All the values in the table below come from calculations, not measurements: PET-OMat-S in UPET was used to work out the lattice parameter a and transverse speed of sound of 11 crystals of the Cu3Au type.

<table>
<tr><th>crystal</th><th>a (Å)</th><th>transverse speed of sound (km/s)</th></tr>
<tr><td>LaPd3</td><td>4.2300</td><td>2.118</td></tr>
<tr><td>CuRu3</td><td>3.7788</td><td>2.841</td></tr>
<tr><td>Co3Ir</td><td>3.6179</td><td>2.831</td></tr>
<tr><td>MnPd3</td><td>3.9200</td><td>2.173</td></tr>
<tr><td>ScIn3</td><td>4.5479</td><td>1.605</td></tr>
<tr><td>HfIr3</td><td>3.9653</td><td>2.790</td></tr>
<tr><td>MnAl3</td><td>3.8682</td><td>3.940</td></tr>
<tr><td>YIn3</td><td>4.6612</td><td>1.590</td></tr>
<tr><td>LaIn3</td><td>4.7962</td><td>1.857</td></tr>
<tr><td>CaAg3</td><td>4.4059</td><td>1.097</td></tr>
<tr><td>Co3Au</td><td>3.6997</td><td>2.671</td></tr>
</table>

The transverse speed of sound ranges from 1.097 km/s for CaAg3 up to 3.940 km/s for MnAl3. In most cases, a crystal whose lattice parameter a is larger has a lower transverse speed of sound. Not every pair follows this. The transverse speed of sound of LaIn3 (1.857 km/s) is higher than that of CaAg3 (1.097 km/s), even though LaIn3 has a larger lattice parameter a, 4.7962 Å against 4.4059 Å. For ScIn3 1.605 km/s, YIn3 1.590 km/s, LaIn3 1.857 km/s, where a single element moves down its group, the transverse speed of sound does not rise or fall consistently.